# Formation energies across a set of crystals that contain silicon

For 17 crystals that contain silicon, the table gives the formation energies obtained from PBEsol calculations in Quantum ESPRESSO. Unlike the other columns, the mean atomic mass comes from the formula rather than from the calculations.

\begin{tabular}{lrr}
\hline
crystal & formation energy (eV/atom) & mean atomic mass (u) \\
\hline
Si4Ge2SnC (P3m1) & 0.4108 & 49 \\
AlSiCN (P3m1) & -0.8529 & 20 \\
Li8SiSnO8 (Amm2) & -2.1605 & 18 \\
Pt8SiGe3 (Pmm2) & -0.3077 & 151 \\
WMoSi3Ge (P4mm) & -0.4101 & 73 \\
ZrHf2SiO8 (Pmm2) & -3.1003 & 50 \\
Si3GeSn2 (Cm) & 0.0999 & 66 \\
AlFe3Si (Pm-3m) & 0.4884 & 45 \\
PdRuSiGe (Pmn2\_1) & -0.5466 & 77 \\
HfSi3Ge2C2 (Pmm2) & 0.1507 & 54 \\
Si4GeC (Pm) & 0.3600 & 33 \\
Mo2Si5C7 (R3m) & 0.0050 & 30 \\
W3MoSi5Ge3 (P4mm) & -0.3211 & 84 \\
Si3Sb4 (P6\_3/m) & 0.3928 & 82 \\
Co3NiSi8 (Cmmm) & -0.5586 & 38 \\
Pt7Si2Ge2 (P3m1) & -0.4430 & 142 \\
SiC (Imm2) & 0.0874 & 20 \\
\hline
\end{tabular}

The highest formation energy in the table belongs to AlFe3Si (0.4884 eV/atom), the lowest to ZrHf2SiO8 (-3.1003 eV/atom). No clear link between the mean atomic mass and the formation energy appears among these crystals.